This entry collects the mean nearest-neighbour distance and band gap of 10 crystals that contain magnesium. The values are results of LDA calculations performed with SIESTA 5.4.2. The values of mean atomic mass are taken from the formula of each crystal and were not calculated. Measured band gaps are usually larger than those obtained with LDA.

\begin{tabular}{lrrr}
\hline
crystal & mean nearest-neighbour distance (Å) & mean atomic mass (u) & band gap (eV) \\
\hline
MgGeSb2 (R3m) & 2.664 & 85 & 0.00 \\
Mg2Ni (antifluorite) & 2.592 & 36 & 0.00 \\
MgHgAsBr (R3m) & 2.571 & 95 & 0.00 \\
MgCd3Se2S2 (Cm) & 2.497 & 73 & 1.20 \\
MgGe2 (rutile) & 2.430 & 57 & 0.00 \\
MgHgS2 (R-3m) & 2.372 & 72 & 1.39 \\
MgSnCS (R3m) & 2.213 & 47 & 0.00 \\
MgTiN2 (R-3m) & 2.092 & 25 & 0.26 \\
Mg2SnO4 (Imma) & 2.017 & 33 & 2.53 \\
MgGaInO4 (R3m) & 1.976 & 39 & 2.14 \\
\hline
\end{tabular}

In general, a larger mean nearest-neighbour distance is accompanied by a smaller band gap, though the relation is not strict. The tendency does not hold for MgCd3Se2S2 and MgSnCS. With a mean nearest-neighbour distance of 2.497 Å, MgCd3Se2S2 lies above MgSnCS at 2.213 Å, yet the band gap of MgCd3Se2S2 is larger, with 1.20 eV against 0.00 eV.